Crystals that contain sodium and their refractive index at 193 nm, extinction coefficient at 193 nm and band gap

I ran r2SCAN calculations in VASP for 6 crystals that contain sodium. The table gives their refractive index at 193 nm, extinction coefficient at 193 nm and band gap.

| crystal | structure | refractive index at 193 nm | extinction coefficient at 193 nm | band gap (eV) |
|---|---|---|---|---|
| NaCdF3 | cubic perovskite | 1.5 | 0.39 | 3.248 |
| NaAlAgBS4 | I-4 | 2.3 | 1.49 | 2.750 |
| Na2AlBS4 | I-4 | 2.5 | 1.61 | 4.170 |
| NaAl2Ag3B2S8 | C2 | 2.4 | 1.44 | 2.645 |
| NaNbO3 | P4mm | 1.1 | 1.37 | 2.161 |
| Na3Al2AgB2S8 | C2 | 2.6 | 1.63 | 3.141 |

Na3Al2AgB2S8 comes out with the highest extinction coefficient at 193 nm, 1.63. At the other end is NaCdF3, with 0.39. Crystals with a higher extinction coefficient at 193 nm mostly have a higher refractive index at 193 nm as well. It is a tendency, not a strict rule. NaAlAgBS4 and NaAl2Ag3B2S8 go against this. NaAlAgBS4 has the higher extinction coefficient at 193 nm, 1.49 against 1.44. Yet its refractive index at 193 nm is lower, 2.3 against 2.4. The 3 crystals that contain silver have a mean extinction coefficient at 193 nm of 1.52. The others average 1.12.

Calculations like these do not show whether all of these crystals can be made. Some of them exist only on paper.